### Crystals of two elements: calculated Young's modulus, elastic constant C12 and maximum zone-centre phonon frequency without LO shift

For 14 crystals of two elements, the Young's modulus, elastic constant C12 and maximum zone-centre phonon frequency without LO shift listed in the table are results of calculations carried out with VASP at the PBE level.

| crystal | structure | Young's modulus (GPa) | C12 (GPa) | max. phonon at Γ, no LO shift (cm⁻¹) |
|---|---|---|---|---|
| CsI | CsCl type | 14 | 4.23 | 46.3 |
| NaS | P-62m | 33 | 19.64 | 458.6 |
| CaTl | CsCl type | 43 | 25.20 | 123.4 |
| Hf2Co | antifluorite | 68 | 72.35 | 200.1 |
| Mg2Pt | antifluorite | 69 | 49.38 | 269.0 |
| Si3Ge | P-4m2 | 144 | 25.35 | 477.0 |
| Zr8O13 | R-3 | 158 | 110.91 | 710.2 |
| NiB | CsCl type | 178 | 246.34 | 311.4 |
| WN | wurtzite | 198 | 241.91 | 698.9 |
| GaRu | CsCl type | 239 | 156.90 | 209.8 |
| GaN | wurtzite | 260 | 111.56 | 654.0 |
| Ir3Si | Cu3Au type | 351 | 236.63 | 202.4 |
| WSi2 | P6_222 | 362 | 79.12 | 408.4 |
| SiC | zinc blende | 434 | 126.82 | 774.8 |

Of the crystals in the table, NiB has the highest elastic constant C12, at 246.34 GPa, while CsI has the lowest, at 4.23 GPa. Taken together, the entries show the elastic constant C12 growing with the Young's modulus in most cases, so that a higher Young's modulus mostly goes with a higher elastic constant C12. A counterexample is provided by WSi2, whose Young's modulus is higher than that of NiB (362 GPa against 178 GPa) while its elastic constant C12 is lower (79.12 GPa against 246.34 GPa).